## Films with (100) faces, computed density of states near the Fermi level and work function

This entry records calculated density of states near the Fermi level and work function for 11 films with (100) faces. All values were obtained with rev-vdW-DF2 as implemented in CP2K. All calculations start from geometries relaxed with r2SCAN.

```
crystal       crystal structure    film  DOS within 0.2 eV of the Fermi level (states/eV per atom)  work function (eV)
RhW(100)                   Pmma   8.8 Å                                                        0.8                 5.2
TaWMo(100)                 Fmm2   7.9 Å                                                        1.0                 4.3
Rh2Ru5(100)                C2/m  13.2 Å                                                        1.2                 5.0
Al4CuRu(100)               I422  11.9 Å                                                        0.5                 4.3
Ag2Mo3(100)                C2/m  20.4 Å                                                        0.7                 4.4
YRh2Ge2(100)             I4/mmm   8.2 Å                                                        0.6                 4.3
BaMgSi(100)              P4/nmm   9.2 Å                                                        0.3                 2.8
ZrHf5N6(100)               C2/m  20.3 Å                                                        0.3                 2.6
PdSn(100)                  Pnma   9.1 Å                                                        0.4                 4.5
GaRu3(100)               I4/mmm   7.4 Å                                                        1.4                 5.1
Cu2Pt(100)               I4/mmm   6.9 Å                                                        0.5                 4.9
```

In most cases, a crystal with a larger work function also has a higher density of states near the Fermi level. Cu2Pt(100) and TaWMo(100) run against this tendency. Cu2Pt(100) has the larger work function of the two (4.9 eV against 4.3 eV), yet its density of states near the Fermi level is lower (0.5 states/eV per atom against 1.0 states/eV per atom). Although the work function is almost identical for RhW(100) and GaRu3(100), at 5.2 eV and 5.1 eV, their density of states near the Fermi level differs markedly: 0.8 states/eV per atom against 1.4 states/eV per atom.